Here you will find 9 films that contain oxygen, each with its band gap and ionisation energy as calculated in Quantum ESPRESSO at the PBE+D3(BJ) level. Each crystal structure had first been relaxed with PBE, and these calculations build on that.

```json
[
  {"crystal": "Bi2SeO2(101)", "crystal structure": "I4/mmm", "film": "11.2 Å", "band gap (eV)": 1.341, "ionisation energy (eV)": 4.56},
  {"crystal": "LaClO(100)", "crystal structure": "P4/nmm", "film": "10.3 Å", "band gap (eV)": 4.034, "ionisation energy (eV)": 5.61},
  {"crystal": "Al2O3(0001)", "crystal structure": "R-3c", "film": "4.4 Å", "band gap (eV)": 3.353, "ionisation energy (eV)": 5.55},
  {"crystal": "MgO(110)", "crystal structure": "rock salt", "film": "9.0 Å", "band gap (eV)": 2.042, "ionisation energy (eV)": 4.68},
  {"crystal": "CdO(110)", "crystal structure": "zinc blende", "film": "14.6 Å", "band gap (eV)": 0.351, "ionisation energy (eV)": 5.66},
  {"crystal": "Sr2CuO3(010)", "crystal structure": "Immm", "film": "8.0 Å", "band gap (eV)": 0.621, "ionisation energy (eV)": 3.59},
  {"crystal": "GeSnO4(100)", "crystal structure": "Pmn2_1", "film": "9.3 Å", "band gap (eV)": 0.382, "ionisation energy (eV)": 6.70},
  {"crystal": "SiGeO4(100)", "crystal structure": "P-42_1m", "film": "8.7 Å", "band gap (eV)": 2.805, "ionisation energy (eV)": 8.34},
  {"crystal": "MgZnO2(11-20)", "crystal structure": "P3m1", "film": "6.6 Å", "band gap (eV)": 2.229, "ionisation energy (eV)": 5.83}
]
```

No clear link between the band gap and the ionisation energy shows up in these results. Of all the crystals listed, SiGeO4(100) comes out with the highest ionisation energy (8.34 eV), while Sr2CuO3(010) has the lowest (3.59 eV).